For 10 crystals of four elements, the table gives density and volume per atom. The values come from PBE+D3(BJ) calculations that I run in VASP. I include the mean atomic mass for comparison, but it comes straight from the formula, not from the calculations. Keep in mind that calculations like these say nothing about whether each crystal can be made. Some exist only on paper.

| crystal | density (g/cm³) | volume per atom (Å³) | mean atomic mass (u) |
|---|---|---|---|
| LiPH2O2 (C2/m) | 1.7 | 11.996 | 11.99 |
| NbWMo2S8 (P-6m2) | 5.7 | 17.595 | 60.43 |
| TiWTeS3 (P3m1) | 6.6 | 19.242 | 75.91 |
| TiWTe2Se2 (P-6m2) | 8.0 | 22.385 | 107.47 |
| VSbAs2Br2 (P-6m2) | 5.5 | 24.357 | 80.39 |
| Ga8Te4SeS3 (P3m1) | 5.0 | 26.040 | 77.71 |
| In3CuAs2Se2 (P-4m2) | 5.6 | 26.503 | 89.47 |
| Al2Sb4As3P3 (P3m1) | 4.3 | 27.566 | 71.56 |
| Bi4Sb4TeSe11 (Pm) | 7.0 | 27.650 | 115.96 |
| Bi2TeSeS (P2_1/m) | 7.5 | 29.061 | 131.32 |

I see a tendency for the volume per atom to be larger in crystals whose mean atomic mass is higher. Against this tendency, TiWTe2Se2 has a higher mean atomic mass than Al2Sb4As3P3 (107.47 u against 71.56 u) and yet a smaller volume per atom (22.385 Å³ against 27.566 Å³). Of the crystals in the table, 5 contain selenium. Their mean volume per atom is 26.328 Å³, against 20.151 Å³ for the others.